In the following table, 9 films with (010) faces are compared by their surface energy, maximum atomic spin moment and mean nearest-neighbour distance, each value calculated with PBE in the unnamed code.

| crystal | crystal structure | film | surface energy (J/m²) | max. spin moment of an atom (μB) | mean nearest-neighbour distance (Å) |
|---|---|---|---|---|---|
| Li2VO3(010) | Cc | 4.2 Å | 0.85 | 0.7 | 1.7903 |
| TiVO4(010) | Cmmm | 6.6 Å | 0.15 | 0.7 | 1.8455 |
| TiRuO4(010) | Cmmm | 13.3 Å | 0.49 | 0.9 | 1.9203 |
| FeB(010) | Pnma | 7.4 Å | 3.10 | 1.6 | 1.9323 |
| VFeB2(010) | Amm2 | 7.5 Å | 3.61 | 1.7 | 1.9464 |
| CoAs(010) | Pnma | 5.2 Å | 1.28 | 0.6 | 2.2685 |
| Fe2CoNi(010) | Cm | 3.8 Å | 2.32 | 2.9 | 2.3529 |
| Fe3Co(010) | Cmmm | 6.0 Å | 2.39 | 2.7 | 2.4331 |
| Fe3Ni2(010) | Fmmm | 5.7 Å | 2.29 | 2.9 | 2.4336 |

A tendency can be seen for the maximum atomic spin moment to be larger in crystals whose mean nearest-neighbour distance is larger. An exception to the tendency is found in CoAs(010) and TiRuO4(010), where the mean nearest-neighbour distance is larger for CoAs(010) (2.2685 Å versus 1.9203 Å) while the maximum atomic spin moment of CoAs(010) is smaller (0.6 μB versus 0.9 μB). Among these crystals, the largest mean nearest-neighbour distance belongs to Fe3Ni2(010) (2.4336 Å) and the smallest mean nearest-neighbour distance to Li2VO3(010) (1.7903 Å).